The table below lists the mean nearest-neighbour distance and density of 13 crystals that contain germanium, calculated with PBEsol in SIESTA. These calculations said nothing about whether each crystal can be made. Some are known only on paper.

```
crystal     structure  mean nearest-neighbour distance (Å)  density (g/cm³)
Si4Ge3C          P3m1                                 2.22            3.810
SiGe             Imm2                                 2.38            3.863
Ca2TiGeAs4        I-4                                 2.58            4.217
Si2Ge3Sn           Cm                                 2.44            4.529
Si7Ge2Sn7        P3m1                                 2.54            4.571
Ba2Si3Ge         C222                                 2.69            4.668
Sc2GeSe          R-3m                                 2.70            4.953
Cu2GeSe3           Cc                                 2.40            5.493
GeBiSbSe4       I-4m2                                 2.84            6.319
BaNi2GeAs          Cm                                 2.53            6.944
CoPd3Si3Ge         Pm                                 2.38            7.870
AlCo4Ge3           R3                                 2.36            8.338
Pd2SiGe        Pmc2_1                                 2.47            8.470
```

The mean nearest-neighbour distance did not follow the density in any clear way here. The mean nearest-neighbour distance was largest for GeBiSbSe4 (2.84 Å) and smallest for Si4Ge3C (2.22 Å).